Phosphorus-doped crystals, with calculated change in volume per atom, distance to the site's neighbours and density of states near the Fermi level

The following values of change in volume per atom, distance to the site's neighbours and density of states near the Fermi level were obtained by calculation for 8 phosphorus-doped crystals. All calculations used PBE as implemented in the unnamed code.

| crystal | crystal structure | defect | change in volume (%) | mean distance to neighbours (Å) | DOS within 0.4 eV of the Fermi level (states/eV per atom) |
|---|---|---|---|---|---|
| NbMo2CN2 | P3m1 | P-doped, cell of 24 atoms | 3.500 | 2.34 | 0.35 |
| HfN | rock salt | P-doped, cell of 32 atoms | 3.353 | 2.43 | 0.30 |
| TaSi5C6 | P3m1 | P-doped, cell of 48 atoms | 2.338 | 2.17 | 0.19 |
| NbN | WC type | P-doped, −0.5% biaxial strain in the (0001) plane, cell of 54 atoms | 0.806 | 2.34 | 0.13 |
| SiGe2Pb | R3m | P-doped, cell of 28 atoms | 0.035 | 2.56 | 0.24 |
| GeSn2C | P-4m2 | P-doped, cell of 32 atoms | −0.405 | 2.58 | 0.19 |
| Si5GeC4 | Imm2 | P-doped, cell of 30 atoms | −0.471 | 1.83 | 0.10 |
| Si5Sn2Pb | Cm | P-doped, cell of 32 atoms | −2.800 | 2.44 | 0.17 |

The largest change in volume per atom in the table is that of P-doped NbMo2CN2, at 3.500 %, and the smallest is that of P-doped Si5Sn2Pb, at −2.800 %. As a tendency, the crystals whose density of states near the Fermi level is higher also show a larger change in volume per atom. An exception is found in P-doped GeSn2C and P-doped NbN: the density of states near the Fermi level of P-doped GeSn2C is higher (0.19 states/eV per atom against 0.13 states/eV per atom), but its change in volume per atom of −0.405 % is smaller than the 0.806 % of P-doped NbN. For the 3 entries that contain nitrogen, the mean change in volume per atom comes to 2.553 %. The rest of the table averages −0.261 %.